Table of shear modulus, elastic constant C11 and mean nearest-neighbour distance for crystals of three elements

For 16 crystals of three elements, shear modulus, elastic constant C11 and mean nearest-neighbour distance as calculated with PBEsol using SIESTA.

\begin{tabular}{lrrrr}
\hline
crystal & structure & shear modulus (GPa) & C11 (GPa) & mean nearest-neighbour distance (Å) \\
\hline
VBS4 & I-4 & 12.7 & 34 & 1.98 \\
La2Br3Cl3 & P-6 & 17.9 & 49 & 3.00 \\
LiGaSe2 & I-42d & 16.9 & 53 & 2.46 \\
K2MgH4 & I4/mmm & 19.4 & 53 & 2.23 \\
RbPbBr3 & cubic perovskite & 8.3 & 57 & 3.18 \\
KPbBr3 & cubic perovskite & 7.9 & 57 & 3.18 \\
Na3IO & Pm-3m & 22.8 & 61 & 2.53 \\
LiAg3O2 & R-3m & 2.6 & 75 & 1.92 \\
CaWS4 & I4\_1/a & 13.9 & 76 & 2.32 \\
ZnHgS2 & P3m1 & 17.2 & 81 & 2.37 \\
Pb2TeS & P4/mmm & 28.3 & 88 & 3.12 \\
MgCdGe & half-Heusler & 24.7 & 89 & 2.77 \\
Li2AlPd & F-43m & 32.9 & 91 & 2.63 \\
InBP2 & P-4m2 & 56.4 & 179 & 2.18 \\
HfAlCu & half-Heusler & 69.7 & 229 & 2.57 \\
SrHfO3 & cubic perovskite & 107.3 & 377 & 2.22 \\
\hline
\end{tabular}

Crystals with a higher elastic constant C11 mostly have a higher shear modulus. For LiAg3O2 the elastic constant C11 is higher than for La2Br3Cl3 (75 GPa, 49 GPa), but the shear modulus is lower (2.6 GPa, 17.9 GPa). Likewise, CaWS4 has a higher elastic constant C11 than K2MgH4 (76 GPa against 53 GPa) but a lower shear modulus (13.9 GPa against 19.4 GPa).